Ionisation energy, band gap and surface energy of films with (010) faces

The table below lists the ionisation energy, band gap and surface energy of 10 films with (010) faces, as calculated with r2SCAN in VASP.

| crystal | crystal structure | film | ionisation energy (eV) | band gap (eV) | surface energy (J/m²) |
|---|---|---|---|---|---|
| V2Mn2O7(010) | C2/m | 8.5 Å | 5.3 | 0.9 | 0.764 |
| HfO2(010) | Pca2_1 | 5.0 Å | 7.5 | 4.1 | 1.949 |
| AlBN2(010) | Pmc2_1 | 20.1 Å | 5.4 | 2.5 | 3.067 |
| BaCl2(010) | Pnma | 7.0 Å | 7.3 | 5.9 | 0.355 |
| Zn2BeSeS2(010) | Imm2 | 5.6 Å | 5.9 | 2.7 | 0.616 |
| NbAlO4(010) | P2_12_12 | 7.4 Å | 6.7 | 2.7 | 1.413 |
| ZrHfO4(010) | Pc | 10.1 Å | 7.3 | 3.9 | 2.021 |
| CaH2(010) | Pnma | 8.8 Å | 4.7 | 3.8 | 0.731 |
| CaCl2(010) | Pnnm | 12.8 Å | 8.1 | 5.9 | 0.324 |
| CuAgS(010) | Cmcm | 10.1 Å | 5.0 | 0.6 | 0.438 |

The ionisation energy ranges from 4.7 eV for CaH2(010) to 8.1 eV for CaCl2(010). A higher ionisation energy is, for the most part, accompanied by a larger band gap. AlBN2(010) departs from this trend. Its ionisation energy is higher than that of CaH2(010) (5.4 eV against 4.7 eV), yet its band gap is smaller (2.5 eV against 3.8 eV).